Table of work function and surface energy for films with (001) faces

Using GPAW at the r2SCAN level, we calculated the work function and surface energy of 9 films with (001) faces. The results are tabulated below.

| crystal | crystal structure | film | work function (eV) | surface energy (J/m²) |
|---|---|---|---|---|
| OsSi(001) | P2_13 | 9.6 Å | 4.93 | 2.916 |
| SbO2(001) | C2/c | 9.1 Å | 6.61 | 1.816 |
| TiGe2(001) | Fddd | 8.7 Å | 4.17 | 1.673 |
| Zn2C(001) | P4_2/mnm | 6.6 Å | 5.06 | 1.363 |
| CoGe(001) | P2_13 | 6.9 Å | 4.48 | 1.172 |
| Al(001) | fcc | 8.0 Å | 4.37 | 1.068 |
| SrSi2(001) | P4_332 | 6.6 Å | 3.41 | 0.914 |
| Ge(001) | Pm-3m | 16.3 Å | 4.31 | 0.435 |
| K(001) | bcc | 10.4 Å | 2.25 | 0.124 |

In terms of surface energy, the extremes are OsSi(001) (2.916 J/m²) and K(001) (0.124 J/m²). On the whole, the surface energy tends to rise with the work function. For CoGe(001) and TiGe2(001) the pattern is reversed: CoGe(001) has the larger work function (4.48 eV vs 4.17 eV) but the lower surface energy (1.172 J/m² vs 1.673 J/m²).